## Crystals that contain aluminium: calculated volume per atom and density

Gathered in the table are 11 crystals that contain aluminium, together with their volume per atom and density as calculated with SIESTA 5.4.2 using PBE.

| crystal | structure | volume per atom (Å³) | density (g/cm³) |
|---|---|---|---|
| Al2CuIr | P4/mmm | 13.51 | 9.52 |
| Al3Ag | Cmmm | 16.92 | 4.63 |
| AlInBi2 | P-4m2 | 37.00 | 6.28 |
| Mg5Al | P2/m | 21.72 | 1.89 |
| AlRh | CsCl type | 13.62 | 7.92 |
| Al2Tl | CdI2 type | 22.20 | 6.44 |
| AlAg | WC type | 17.14 | 6.53 |
| TiAl | CsCl type | 16.29 | 3.81 |
| AlAg | P3m1 | 17.16 | 6.53 |
| Al3Sb2As3P2 | R3m | 27.07 | 3.75 |
| AlHO2 | Pmn2_1 | 7.20 | 3.46 |

Mg5Al has the lowest density in the table, 1.89 g/cm³, whereas that of Al2CuIr, 9.52 g/cm³, is the highest. The densities do not follow the volumes per atom in any recognisable way across these crystals. Since density is the mean atomic mass divided by the volume per atom, it can be computed in g/cm³ by taking the mass in u, dividing by the volume in Å³, and multiplying by 1.6605.

PBE usually gives volumes slightly larger than measured ones, and hence densities that are slightly too low.